### Calculated minimum direct gap, electron affinity and ionisation energy of films with (100) faces

Calculations with PW91 in VASP 6.6.1 give the minimum direct gap, electron affinity and ionisation energy of 15 films with (100) faces, collected in the table. Before the calculations, each crystal structure was relaxed with PBE.

```
crystal         crystal structure    film  minimum direct gap (eV)  electron affinity (eV)  ionisation energy (eV)
SiGeO4(100)                  Cmmm  12.3 Å                    2.573                   5.529                    8.10
Ga2O3(100)                   C2/m  12.1 Å                    2.014                   5.105                    7.11
CdSO4(100)                 Pmn2_1  13.2 Å                    3.090                   4.913                    7.70
BiSbSe3(100)                 Pnma  17.4 Å                    1.091                   4.440                    5.38
Pb5Te2Se3(100)               C2/m   6.5 Å                    0.577                   4.251                    4.61
LaTi2TaO8(100)              I-4m2  10.6 Å                    2.762                   4.097                    6.78
In3Cu5O4(100)                  P2   4.5 Å                    0.455                   3.869                    4.32
GaAlAs2(100)               Pmn2_1   8.1 Å                    1.731                   3.860                    5.41
Pb3SeS2(100)                 C2/m  12.9 Å                    1.006                   3.641                    4.65
Cs2Se3(100)                Cmc2_1   4.1 Å                    1.486                   3.102                    4.51
HfO2(100)                  Pca2_1  10.6 Å                    4.116                   2.980                    7.10
Sc5AlN6(100)                 C2/m   6.7 Å                    0.468                   2.841                    3.31
MgSiN2(100)                Pna2_1   5.3 Å                    2.313                   2.581                    4.85
LaAlO3(100)                I4/mcm  10.8 Å                    3.796                   2.450                    6.21
Na3HF2(100)                  C2/m  10.0 Å                    3.612                   1.039                    4.55
```

HfO2(100) has the largest minimum direct gap in the table at 4.116 eV, while In3Cu5O4(100) has the smallest at 0.455 eV. In most cases, the ionisation energy is higher where the minimum direct gap is larger. The trend does not hold for Na3HF2(100) and Ga2O3(100). Although the minimum direct gap of Na3HF2(100) is larger (3.612 eV versus 2.014 eV), its ionisation energy, 4.55 eV, is lower than that of Ga2O3(100), 7.11 eV. The 4 crystals that contain selenium have a mean minimum direct gap of 1.040 eV, the others one of 2.448 eV.